**Computed maximum gap near the Fermi level and maximum atomic spin moment across point defects in crystals that contain rubidium**

Runs with HSE06 in VASP give the maximum gap near the Fermi level and maximum atomic spin moment of 14 point defects in crystals that contain rubidium shown below. Structure relaxation precedes these calculations and uses PBEsol.

```
crystal    crystal structure                                                                 defect  max. gap near the Fermi level (eV)  max. spin moment of an atom (μB)
RbNiCl3             P6_3/mmc                                             Li-doped, cell of 30 atoms                                3.34                               1.6
RbKTiCl6               F-43m                                      Rb interstitial, cell of 37 atoms                                2.48                               0.5
RbMg2AsSe              I-4m2    As vacancy, −1% biaxial strain in the (001) plane, cell of 24 atoms                                0.41                               0.1
RbBr               rock salt                                           Br vacancy, cell of 31 atoms                                4.35                               0.0
RbCl               rock salt                                      Rb interstitial, cell of 33 atoms                                6.01                               0.0
RbKH2                 P4/mmm                                                                  25% O                                4.42                               0.7
Rb2AgSb                 Cmcm                                                               12.5% Mg                                1.24                               0.0
CsRbIBr               P4/mmm                                                               12.5% Te                                2.72                               0.5
RbAuSe                  Cmcm  Au vacancy, +1.5% biaxial strain in the (001) plane, cell of 23 atoms                                2.48                               0.1
Rb2KTaO8               I-42m                                           Rb vacancy, cell of 23 atoms                                4.68                               0.1
Rb4TiSe4               P-43m                                           Ti vacancy, cell of 35 atoms                                2.48                               0.5
RbKSe3                    P1                                             As-doped, cell of 30 atoms                                0.85                               0.3
RbLiSe                P4/nmm                                           Li vacancy, cell of 23 atoms                                3.14                               0.1
Rb2PtI6                Fm-3m                                            I vacancy, cell of 35 atoms                                0.56                               0.4
```

The largest maximum gap near the Fermi level belongs to the Rb interstitial in RbCl (6.01 eV), the smallest to the As vacancy in RbMg2AsSe (0.41 eV). No clear trend links maximum atomic spin moment to maximum gap near the Fermi level in this table. Of the crystals listed, 3 contain chlorine. Their mean maximum gap near the Fermi level is 3.94 eV, that of the others 2.48 eV.